Listed are 16 point defects in crystals that contain silicon and their distance to the site's neighbours and substitution energy. The calculations used r2SCAN and were carried out in VASP.

| crystal | crystal structure | defect | mean distance to neighbours (Å) | substitution energy (eV) |
|---|---|---|---|---|
| W2MoSi4Ge2 | Fmm2 | Ti-doped, cell of 27 atoms | 2.65 | -0.4 |
| SnSiO4 | Cmmm | In-doped, cell of 24 atoms | 2.10 | 2.1 |
| SrSi2 | P4_132 | Ba-doped, cell of 48 atoms | 3.33 | 0.0 |
| ZrTiPt2Si2 | Pmn2_1 | Sn-doped, cell of 24 atoms | 2.76 | 1.7 |
| ZrSiS | P4/nmm | Se-doped, cell of 24 atoms | 2.76 | 0.6 |
| Ni3Si | Cu3Au type | Sb-doped, cell of 32 atoms | 2.55 | 1.6 |
| Ti3Co3SiGe2 | P-6 | Al-doped, cell of 27 atoms | 2.50 | 0.3 |
| TiNiSi4 | P4/mmm | Cu-doped, cell of 24 atoms | 2.39 | 1.6 |
| Si3Ge2 | R-3m | Sb-doped, cell of 30 atoms | 2.60 | 1.2 |
| SiGe | P6_3mc | In-doped, cell of 32 atoms | 2.53 | 1.0 |
| Si4GeSn | P3m1 | As-doped, cell of 36 atoms | 2.45 | 0.1 |
| Si7Ge | P-43m | Sb-doped, cell of 32 atoms | 2.57 | 1.1 |
| WSi2 | I4/mmm | Sc-doped, cell of 27 atoms | 2.67 | 0.8 |
| Si5SnC6 | R3 | P-doped, cell of 48 atoms | 2.20 | 2.6 |
| SiPbC2 | P3m1 | Al-doped, cell of 36 atoms | 2.09 | -0.1 |
| Li2Si | R-3m | As-doped, cell of 24 atoms | 2.37 | -1.2 |

The substitution energy and the distance to the site's neighbours show no clear relation in this table. The 3 crystals that contain tin have a mean distance to the site's neighbours of 2.25 Å. For the others, the mean is 2.60 Å. Ba-doped SrSi2 has the largest distance to the site's neighbours in the table, 3.33 Å. The smallest distance to the site's neighbours belongs to Al-doped SiPbC2, at 2.09 Å.

The defects carry no charge. Atoms removed or added are exchanged with the pure elements.